For 10 crystals of the WC type, the lattice parameter c, Fermi velocity and volume per atom were calculated with revPBE, using SIESTA, and the results are collected in the table.

```
crystal,c (Å),mean Fermi velocity (×10⁵ m/s),volume per atom (Å³)
ZnCd,4.892,12.06,19.34
CdAg,4.840,12.61,20.12
CdPd,4.471,8.13,18.37
MoGe,3.669,3.75,16.43
NbP,3.351,2.99,16.25
TaP,3.341,4.08,16.08
WP,3.222,6.50,14.85
MoP,3.208,5.92,14.72
TaC,2.882,3.60,11.72
MoC,2.833,5.46,10.50
```

In the lattice parameter c column, the top value is found for ZnCd and the bottom value for MoC, 4.892 Å and 2.833 Å respectively. In most pairs of crystals, the one with the larger volume per atom also has the larger lattice parameter c. The tendency does not hold for CdAg compared with ZnCd. With 20.12 Å³ its volume per atom is larger than the 19.34 Å³ of ZnCd, while its lattice parameter c of 4.840 Å is smaller than 4.892 Å. For the 3 crystals that contain cadmium, the lattice parameter c averages 4.734 Å. The others average 3.215 Å.